### Crystals that contain sulfur: minimum direct gap, density and mean nearest-neighbour distance

The table holds minimum direct gap, density and mean nearest-neighbour distance for 11 crystals that contain sulfur. The values come from PBE calculations run in VASP 6.6.1. The formula alone determines the mean atomic mass given in the table.

```
crystal              mean atomic mass (u)  minimum direct gap (eV)  density (g/cm³)  mean nearest-neighbour distance (Å)
KLiS2 (P3m1)                         27.5                      1.2            1.840                                2.563
BeS (zinc blende)                    20.5                      5.6            2.353                                2.111
ZrTiS4 (Pmmn)                        44.6                      0.7            2.932                                2.423
Mg8Te3Se4S (P3m1)                    57.8                      1.5            3.308                                2.620
Zn4SnS5 (I-4m2)                      54.1                      1.4            3.993                                2.411
MgCd4S5 (R3m)                        63.4                      1.3            4.124                                2.537
MgBe2Pb2S5 (C2/m)                    61.7                      1.1            4.160                                2.292
Zn6Te2SeS3 (P3m1)                    68.6                      0.2            4.790                                2.444
NaYbS2 (R-3m)                        65.0                      3.3            4.885                                2.759
SnPb6S7 (R-3m)                      113.3                      0.3            7.021                                2.987
ZnPb3Se2S2 (I4/mmm)                 113.6                      0.3            7.175                                2.782
```

Where the mean atomic mass is higher, the mean nearest-neighbour distance is mostly larger too. An exception: MgBe2Pb2S5, with mean atomic mass 61.7 u, has a mean nearest-neighbour distance of 2.292 Å, while KLiS2, with mean atomic mass 27.5 u, has 2.563 Å. So MgBe2Pb2S5 has the higher mean atomic mass, but its mean nearest-neighbour distance is smaller. One more exception: for Zn6Te2SeS3 the mean atomic mass is higher than for Mg8Te3Se4S, 68.6 u compared with 57.8 u, but the mean nearest-neighbour distance is smaller, 2.444 Å compared with 2.620 Å. The largest mean nearest-neighbour distance in the table belongs to SnPb6S7 (2.987 Å), the smallest to BeS (2.111 Å).